Calculated with PBEsol in VASP, the change in volume per atom and distance to the site's neighbours of 11 indium-doped crystals are summarized in the following table.

```
crystal,crystal structure,defect,change in volume (%),mean distance to neighbours (Å)
MgZnTe2,R3m,"In-doped, cell of 28 atoms",2.7,2.95
MgMoN2,P6_3/mmc,"In-doped, cell of 32 atoms",2.6,2.21
Si7Ge,Pm,"In-doped, cell of 32 atoms",1.4,2.53
SrAl4,I4/mmm,"In-doped, cell of 25 atoms",1.4,2.75
Cu2Ag,P-3m1,"In-doped, cell of 27 atoms",1.2,2.72
BeAu,P2_13,"In-doped, cell of 32 atoms",1.2,2.70
CaMgO2,R-3m,"In-doped, cell of 28 atoms",1.0,2.38
AuPd,R-3m,"In-doped, +0.8% biaxial strain in the (0001) plane, cell of 32 atoms",0.5,2.84
ZnSnO3,R32,"In-doped, cell of 40 atoms",0.1,2.18
Si11Sn,P-4m2,"In-doped, cell of 48 atoms",-0.1,2.55
Tl,hcp,"In-doped, cell of 36 atoms",-0.2,3.42
```

Comparing the distance to the site's neighbours with the change in volume per atom across the table reveals no clear trend. Averaged over the 3 crystals that contain magnesium, the change in volume per atom is 2.1 %. The remaining ones average 0.7 %.